## Crystals of space group P3m1 that contain carbon: densities of states near the Fermi level

The table below lists the densities of states near the Fermi level of 9 crystals of space group P3m1 that contain carbon, calculated with LDA in FLEUR MaX-R8.1. The starting point for these calculations was a set of structures already relaxed with PBEsol. The mean atomic mass listed in the table follows from the formula of each crystal and does not depend on the calculations.

| crystal | DOS within 0.2 eV of the Fermi level (states/eV per atom) | mean atomic mass (u) |
|---|---|---|
| NbWCN | 0.144 | 75.69 |
| Hf2TiC2N | 0.215 | 73.81 |
| HfWC | 0.385 | 124.78 |
| Ta2NbCN2 | 0.397 | 82.47 |
| MoSiC2 | 0.410 | 37.01 |
| Nb2VCN2 | 0.484 | 46.13 |
| TaSiC2 | 0.503 | 58.26 |
| HfMoC | 0.683 | 95.48 |
| HfCrC | 1.098 | 80.83 |

For these crystals, knowing the mean atomic mass tells us little about the density of states near the Fermi level, since the two are not clearly related here. Consider HfCrC 1.098 states/eV per atom, HfMoC 0.683 states/eV per atom, HfWC 0.385 states/eV per atom. Here one element moves down its group of the periodic table, and the density of states near the Fermi level drops steadily from one member to the next.

In the table, HfCrC has the highest density of states near the Fermi level and NbWCN the lowest, with values of 1.098 states/eV per atom and 0.144 states/eV per atom respectively. For the 4 crystals that contain nitrogen, the mean density of states near the Fermi level is 0.310 states/eV per atom, and for all the others it is 0.616 states/eV per atom.